### Overview of the calculated gap between filled and empty levels, change in volume per atom and substitution energy of point defects in crystals that contain selenium

Calculations with PBEsol in VASP 6.6.1 were carried out for 6 point defects in crystals that contain selenium. The resulting gap between filled and empty levels, change in volume per atom and substitution energy are summarized in the table.

<table>
<tr><th>crystal</th><th>crystal structure</th><th>defect</th><th>gap between filled and empty levels (eV)</th><th>change in volume (%)</th><th>substitution energy (eV)</th></tr>
<tr><td>TeSe5</td><td>P1</td><td>Sb-doped, cell of 30 atoms</td><td>0.00</td><td>0.2</td><td>−0.077</td></tr>
<tr><td>GaInCu2Se4</td><td>I-4</td><td>Mg-doped, cell of 32 atoms</td><td>0.00</td><td>2.6</td><td>−0.826</td></tr>
<tr><td>Zn5SeS4</td><td>Cm</td><td>Au-doped, cell of 30 atoms</td><td>0.00</td><td>0.6</td><td>2.613</td></tr>
<tr><td>GaCuSe2</td><td>I-42d</td><td>V-doped, cell of 32 atoms</td><td>0.13</td><td>−0.2</td><td>0.664</td></tr>
<tr><td>CrAgSe2</td><td>R3m</td><td>Cu-doped, cell of 28 atoms</td><td>0.25</td><td>−1.3</td><td>0.110</td></tr>
<tr><td>Ga2BiSe4</td><td>P4/nnc</td><td>Al-doped, cell of 28 atoms</td><td>1.85</td><td>0.0</td><td>−0.670</td></tr>
</table>

Across the table, a larger gap between filled and empty levels mostly coincides with a smaller change in volume per atom. Counter to the trend, Al-doped Ga2BiSe4 shows a change in volume per atom of 0.0 %, which is larger than the −0.2 % found for V-doped GaCuSe2, even though Al-doped Ga2BiSe4 has the larger gap between filled and empty levels (1.85 eV against 0.13 eV). The defect energies are stated for neutral defects, with atoms exchanged with the pure elements.